The table below lists the calculated surface energy and mean nearest-neighbour distance of 9 films that contain magnesium. All values were obtained with PET-MAD-S 1.6 in UPET.

| crystal | crystal structure | film | surface energy (J/m²) | mean nearest-neighbour distance (Å) |
|---|---|---|---|---|
| MgSiN2(11-20) | R-3m | 5.7 Å | 1.87 | 1.83 |
| MgF2(101) | rutile | 12.8 Å | 0.91 | 1.95 |
| MgCdF4(100) | Cmmm | 10.4 Å | 0.74 | 2.02 |
| MgCd3O4(010) | Cm | 7.1 Å | 1.00 | 2.03 |
| MgZn4S5(11-20) | R3m | 5.7 Å | 0.60 | 2.28 |
| MgAl4(10-11) | R-3m | 5.0 Å | 0.86 | 2.68 |
| Na2Mg2SbAs(110) | Pmma | 9.0 Å | 0.59 | 2.77 |
| CaLiMg2(110) | P4/mmm | 10.2 Å | 0.57 | 3.08 |
| MgIn(110) | P4/mmm | 18.3 Å | 0.62 | 3.14 |

The values of the surface energy span from 0.57 J/m², found for CaLiMg2(110), to 1.87 J/m², found for MgSiN2(11-20). As a rule, though not without exceptions, a higher surface energy goes along with a smaller mean nearest-neighbour distance in this set. An exception is MgIn(110): its surface energy is higher than that of Na2Mg2SbAs(110) (0.62 J/m² against 0.59 J/m²), yet its mean nearest-neighbour distance is larger (3.14 Å against 2.77 Å).